# Computed minimum direct gap and maximum zone-centre phonon frequency without LO shift of selected crystals of space group F-43m that contain oxygen

The table lists the minimum direct gap and maximum zone-centre phonon frequency without LO shift of 10 crystals of space group F-43m that contain oxygen, calculated with PBEsol in VASP 6.6.1.

```
crystal	minimum direct gap (eV)	max. phonon at Γ, no LO shift (cm⁻¹)
ZnSO4	4.52	1134.0
TiSiO4	4.33	1070.7
Li6PClO5	5.45	1011.4
SrTaSbO6	2.93	929.6
TaPbSbO6	2.79	916.4
KHfTiBiO6	1.29	860.8
SrZrHfPbO6	3.13	854.5
KBaZrNbO6	2.29	837.6
LaTiAlGeO6	2.65	837.1
BaSrMgTeO6	2.27	746.9
```

Of all crystals in the table, ZnSO4 has the highest maximum zone-centre phonon frequency without LO shift, at 1134.0 cm⁻¹. BaSrMgTeO6 has the lowest, at 746.9 cm⁻¹. The minimum direct gap and the maximum zone-centre phonon frequency without LO shift tend to increase together: crystals with a larger minimum direct gap mostly have a higher maximum zone-centre phonon frequency without LO shift.

One exception is LaTiAlGeO6. Its minimum direct gap is larger than that of KHfTiBiO6 (2.65 eV against 1.29 eV), but its maximum zone-centre phonon frequency without LO shift, 837.1 cm⁻¹, is lower than that of KHfTiBiO6, 860.8 cm⁻¹. The 3 crystals that contain strontium have a mean maximum zone-centre phonon frequency without LO shift of 843.7 cm⁻¹. For the others, the mean is 952.6 cm⁻¹.